# Results for crystals of space group P3m1 that contain carbon: density, mean nearest-neighbour distance and band gap

The table lists 7 crystals of space group P3m1 that contain carbon with their density, mean nearest-neighbour distance and band gap. We calculated these values with r2SCAN+D3(BJ), using VASP 6.6.1.

\begin{tabular}{lrrr}
\hline
crystal & density (g/cm³) & mean nearest-neighbour distance (Å) & band gap (eV) \\
\hline
Si5Ge4C3 & 3.845 & 2.0896 & 0.00 \\
Si2GeC & 3.896 & 2.0312 & 0.00 \\
Ge3C & 5.602 & 2.1402 & 0.00 \\
Si2PbC3 & 6.492 & 1.9196 & 0.59 \\
Si2SnC3 & 4.825 & 1.9091 & 1.00 \\
Si2GeC3 & 4.222 & 1.8896 & 1.62 \\
GeSiC2 & 4.668 & 1.9046 & 2.62 \\
\hline
\end{tabular}

- Crystals with a larger mean nearest-neighbour distance tend to have a smaller band gap. The trend is not strict.
- The trend does not hold for GeSiC2 and Si2GeC3. GeSiC2 has a mean nearest-neighbour distance of 1.9046 Å, which is larger than the 1.8896 Å of Si2GeC3. Its band gap of 2.62 eV is still larger than the 1.62 eV of Si2GeC3.
- Among these crystals, the mean nearest-neighbour distance is largest for Ge3C (2.1402 Å). It is smallest for Si2GeC3 (1.8896 Å).
- Along the series Si2GeC3 1.8896 Å, Si2SnC3 1.9091 Å, Si2PbC3 1.9196 Å, one element moves down its group. The mean nearest-neighbour distance rises at each step.